### Elastic constant C33, elastic constant C44 and elastic constant C13 of crystals of space group P-4m2

The table lists the elastic constant C33, elastic constant C44 and elastic constant C13 of 8 crystals of space group P-4m2. All values were calculated with MACE-MPA-0+D3(BJ) in MACE.

\begin{tabular}{lrrr}
\hline
crystal & C33 (GPa) & C44 (GPa) & C13 (GPa) \\
\hline
LiInSe2 & 47 & 22 & 30 \\
AlTlSb2 & 64 & 23 & 44 \\
Al2GaInSb4 & 74 & 32 & 45 \\
GaAlAs2 & 110 & 49 & 66 \\
AlBP2 & 181 & 61 & 72 \\
Al2GaInP4 & 123 & 54 & 74 \\
Hf4Ti2SiGeO16 & 423 & 44 & 145 \\
Al2GaInN4 & 257 & 129 & 145 \\
\hline
\end{tabular}

In most cases, a higher elastic constant C13 goes with a higher elastic constant C44. There may be exceptions. Compare Hf4Ti2SiGeO16 with AlBP2. The elastic constant C13 is higher for Hf4Ti2SiGeO16 (145 GPa) than for AlBP2 (72 GPa). But the elastic constant C44 of Hf4Ti2SiGeO16 (44 GPa) is lower than that of AlBP2 (61 GPa). The highest elastic constant C44 belongs to Al2GaInN4, with 129 GPa. The lowest elastic constant C44 belongs to LiInSe2, with 22 GPa.